Calculated outward shift of the neighbours, maximum shift of a host atom and defect formation energy for point defects in crystals that contain titanium

The table lists outward shift of the neighbours, maximum shift of a host atom and defect formation energy for 18 point defects in crystals that contain titanium. All values were calculated with SevenNet-l3i5 in SevenNet 0.13.0.

| crystal | crystal structure | defect | mean outward shift of neighbours (Å) | max. shift of a host atom (Å) | defect formation energy (eV) |
|---|---|---|---|---|---|
| TiO2 | Pbcn | Ti vacancy, cell of 23 atoms | 0.119 | 0.28 | 5.6 |
| Hf3TiN4 | Pm-3m | Ti vacancy, cell of 31 atoms | 0.116 | 0.12 | 1.9 |
| Zr2HfTiO8 | C222 | O vacancy (next to 1 Hf, 1 Ti and 1 Zr), cell of 35 atoms | 0.112 | 0.16 | 5.6 |
| BaSrHfTiO6 | F-43m | Hf vacancy, cell of 39 atoms | 0.095 | 0.35 | 15.3 |
| Ti4CN3 | Cmmm | Ti vacancy (next to 1 C and 5 N), cell of 31 atoms | 0.088 | 0.10 | 4.5 |
| TiCrC2 | R-3m | Cr vacancy, cell of 27 atoms | 0.069 | 0.21 | 4.1 |
| ZrTi4N5 | I4/m | N vacancy (next to 5 Ti and 1 Zr), cell of 29 atoms | 0.051 | 0.09 | 3.0 |
| Ti2NbCN2 | Amm2 | Nb vacancy (next to 2 C and 4 N), cell of 23 atoms | 0.040 | 0.17 | 3.5 |
| Zr2Ti2CN3 | R3m | N vacancy (site 2 of 3), cell of 31 atoms | 0.033 | 0.08 | 3.2 |
| Hf2TiNb3N6 | P3m1 | N vacancy (site 5 of 6), cell of 47 atoms | 0.032 | 0.11 | 2.9 |
| TiGa2O5 | C2/c | O vacancy (site 3 of 3), cell of 31 atoms | 0.024 | 0.34 | 5.1 |
| Ba2SrTi3O9 | Pm | Ba vacancy (site 1 of 2), cell of 29 atoms | 0.022 | 0.15 | 8.3 |
| TiV3Al2C2 | P3m1 | Al-on-Ti antisite, cell of 32 atoms | 0.011 | 0.03 | 1.5 |
| TiAl2 | Cmmm | Ti-on-Al antisite (site 1 of 3), cell of 36 atoms | -0.010 | 0.03 | -0.5 |
| Ti3AlC | Pm-3m | C vacancy, cell of 39 atoms | -0.015 | 0.04 | 1.9 |
| TiTaSi4 | F222 | Ti vacancy, cell of 35 atoms | -0.027 | 0.12 | 3.3 |
| HfTiSi4 | P2/c | Ti-on-Hf antisite, cell of 24 atoms | -0.031 | 0.08 | 0.0 |
| TiGeO4 | F-43m | Ti vacancy, cell of 23 atoms | -0.090 | 0.09 | 16.2 |

6 crystals here contain oxygen. Their mean maximum shift of a host atom is 0.23 Å. For the others, it is 0.10 Å. Sort the crystals by defect formation energy. The maximum shift of a host atom then mostly rises along the list. So a higher defect formation energy tends to go with a larger maximum shift of a host atom. The Ti vacancy in TiGeO4 and the Nb vacancy in Ti2NbCN2 are one exception. The defect formation energy of the Ti vacancy in TiGeO4 is higher (16.2 eV against 3.5 eV). But its maximum shift of a host atom is smaller (0.09 Å against 0.17 Å). We treat neutral defects only. Atoms are exchanged with the pure elements.